This table collects the calculated change in volume per atom, gap between filled and empty levels and distance to the site's neighbours of 6 point defects in crystals that contain tin. The unnamed code serves for all calculations, which use rVV10.

| crystal | crystal structure | defect | change in volume (%) | gap between filled and empty levels (eV) | mean distance to neighbours (Å) |
|---|---|---|---|---|---|
| SnSe2 | CdI2 type | Ca-doped, cell of 27 atoms | −0.8 | 0.000 | 2.90 |
| Zr2Sn2SeS7 | P3m1 | 14.3% Br | 1.2 | 0.000 | 2.83 |
| GeSnS3 | P2_1/c | Br-doped, cell of 40 atoms | 1.6 | 0.159 | 2.71 |
| Mg3Sn5O8 | P4mm | Tl-doped, cell of 32 atoms | −1.3 | 0.000 | 2.68 |
| SnS2 | P6_3mc | Re-doped, cell of 24 atoms | −1.9 | 0.000 | 2.42 |
| Mg2ZnSn5O8 | Pmm2 | Sb-doped, cell of 32 atoms | 2.3 | 0.000 | 2.12 |

Ca-doped SnSe2 has the largest distance to the site's neighbours in the table (2.90 Å), and Sb-doped Mg2ZnSn5O8 has the smallest distance to the site's neighbours (2.12 Å). In this set, the gap between filled and empty levels does not follow the distance to the site's neighbours in any evident way. With almost equal distance to the site's neighbours, 2.71 Å for Br-doped GeSnS3 and 2.68 Å for Tl-doped Mg3Sn5O8, the two crystals still differ clearly in gap between filled and empty levels: 0.159 eV against 0.000 eV.